Table of calculated substitution energy and density of states near the Fermi level for germanium-doped crystals that contain silicon

The table below lists the substitution energy and density of states near the Fermi level of 13 germanium-doped crystals that contain silicon, calculated at the PBEsol level with VASP 6.6.1.

| crystal | crystal structure | defect | substitution energy (eV) | DOS within 0.4 eV of the Fermi level (states/eV per atom) |
|---|---|---|---|---|
| Co2NiSi6 | P-3m1 | Ge-doped, cell of 36 atoms | 0.75 | 0.26 |
| TiPdSi2 | Pmn2_1 | Ge-doped, cell of 32 atoms | 0.43 | 0.46 |
| Y5Si3 | P6_3/mcm | Ge-doped, cell of 32 atoms | -0.31 | 0.68 |
| BaSrSi4 | P2/m | Ge-doped, cell of 24 atoms | -0.13 | 0.28 |
| Ba3SrSi8 | C2/m | Ge-doped, cell of 36 atoms | -0.12 | 0.33 |
| TaSiAs | P4/nmm | Ge-doped, cell of 24 atoms | 0.54 | 0.24 |
| WMoSi4 | P2_1/m | Ge-doped, cell of 24 atoms | 0.72 | 0.13 |
| Fe3Si | Fm-3m | Ge-doped, cell of 32 atoms | 0.93 | 0.83 |
| HfPtSi2 | Pmn2_1 | Ge-doped, cell of 32 atoms | 0.52 | 0.35 |
| PdPtSi2 | P2_1/m | Ge-doped, −3% biaxial strain in the (010) plane, cell of 32 atoms | 0.42 | 0.23 |
| CaIn2Si2 | Cmm2 | Ge-doped, cell of 30 atoms | -0.41 | 0.22 |
| CoNi2Si6 | P-3m1 | Ge-doped, cell of 36 atoms | 0.74 | 0.22 |
| HfSi2 | Cmcm | Ge-doped, cell of 30 atoms | 0.19 | 0.25 |

The substitution energy does not follow the density of states near the Fermi level in any evident way across this set. Among the crystals in the table, Ge-doped Fe3Si has the highest density of states near the Fermi level (0.83 states/eV per atom), whereas Ge-doped WMoSi4 has the lowest (0.13 states/eV per atom).